Lattice parameter c, band gap and volume per atom of crystals of space group P-42m that contain nitrogen

I calculated lattice parameter c, band gap and volume per atom for 12 crystals of space group P-42m that contain nitrogen with PBE, using CP2K. The results are collected in the table below. I derived the mean atomic mass from each formula. It is not a calculated result.

| crystal | c (Å) | band gap (eV) | mean atomic mass (u) | volume per atom (Å³) |
|---|---|---|---|---|
| AlGa2AsN4 | 4.620 | 0.00 | 37.2 | 12.6 |
| AlGa2SbN4 | 4.700 | 0.00 | 43.0 | 13.3 |
| Y2GaInN4 | 4.972 | 0.43 | 52.3 | 16.2 |
| YAl2InN4 | 4.918 | 1.27 | 39.2 | 13.7 |
| YAlGa2N4 | 4.650 | 1.34 | 38.9 | 13.1 |
| Sc2GaInN4 | 4.803 | 1.51 | 41.3 | 14.3 |
| YScAl2N4 | 4.782 | 1.76 | 30.5 | 13.4 |
| Al2InBN4 | 4.309 | 1.98 | 29.5 | 10.5 |
| ScAl2InN4 | 4.796 | 2.25 | 33.7 | 12.8 |
| ScAl2BN4 | 4.207 | 2.31 | 20.7 | 10.3 |
| ScAlGa2N4 | 4.557 | 2.37 | 33.4 | 12.2 |
| ScAl2GaN4 | 4.610 | 2.87 | 28.1 | 11.9 |

On the whole, a larger band gap goes with a lower mean atomic mass in this table. Sc2GaInN4 and AlGa2AsN4 are an exception. Sc2GaInN4 has the larger band gap (1.51 eV against 0.00 eV). Yet its mean atomic mass is higher, at 41.3 u against 37.2 u. Averaged over the 6 crystals that contain scandium, the band gap is 2.18 eV, against 0.84 eV for the remaining ones. I keep in mind that PBE usually gives band gaps smaller than those measured. I note that calculations like these cannot tell which of the crystals can be made. Some of them exist only on paper.